Density of states near the Fermi level, formation energy and lattice parameter a of crystals of space group P4mm that contain silver

The table gives calculated density of states near the Fermi level, formation energy and lattice parameter a for 6 crystals of space group P4mm that contain silver. The calculations were done in the unnamed code at the LDA level. Unlike the other columns, the mean atomic mass is taken from the formula and not from the calculations. One limitation is that calculations like this say nothing about whether each crystal can be made. Some are so far only on paper.

```
crystal	DOS within 0.2 eV of the Fermi level (states/eV per atom)	formation energy (eV/atom)	mean atomic mass (u)	a (Å)
Hf2InAg	0.675	-0.151	144.9	3.123
Ti2InAg	1.003	-0.073	79.6	3.283
Zr2InAg	0.826	-0.110	101.3	3.499
Cu2Ag2PBr	0.240	-0.007	75.6	3.719
Cu2Ag2PI	0.128	0.014	83.5	3.952
Cu2Ag2PCl	0.147	0.028	68.2	4.037
```

Cu2Ag2PCl comes out with the largest lattice parameter a in the table, 4.037 Å, while Hf2InAg has the smallest, 3.123 Å. Most of the time, the crystals whose lattice parameter a is larger are also the ones whose formation energy is higher. One case that goes against this is Zr2InAg compared with Ti2InAg. With a lattice parameter a of 3.499 Å against 3.283 Å, Zr2InAg has the larger lattice parameter a, but its formation energy of -0.110 eV/atom is lower than the -0.073 eV/atom of Ti2InAg. For the 3 crystals in the table that contain indium, the mean lattice parameter a comes to 3.302 Å. For all the others it is 3.903 Å.